Effective electron mass and minimum optical phonon frequency computed for crystals that contain cadmium

For 6 crystals that contain cadmium, effective electron mass and minimum optical phonon frequency were calculated with PBE+D3 using CP2K 2026.2. The results are given below.

```
crystal             electron mass (mₑ)  min. optical phonon at Γ (cm⁻¹)
Cd3Bi2S2Cl8 (C2/m)                0.81                           -26.00
CdHgBr4 (P-4m2)                   0.29                            10.76
CdHgI4 (P-4m2)                    0.25                            16.47
K4CdAs2 (R-3m)                    0.23                            32.01
CdS (wurtzite)                    0.12                            37.95
Cd2SeS (R3m)                      0.08                            33.24
```

Minimum optical phonon frequency and effective electron mass tend to move in opposite directions in this table. Compare CdS (minimum optical phonon frequency 37.95 cm⁻¹, effective electron mass 0.12 mₑ) with Cd2SeS (minimum optical phonon frequency 33.24 cm⁻¹, effective electron mass 0.08 mₑ). Here the crystal with the higher minimum optical phonon frequency has the larger effective electron mass. Minimum optical phonon frequency ranges from -26.00 cm⁻¹ for Cd3Bi2S2Cl8 to 37.95 cm⁻¹ for CdS. In the table below, imaginary phonon frequencies are listed as negative values. A structure with such modes is not dynamically stable as given.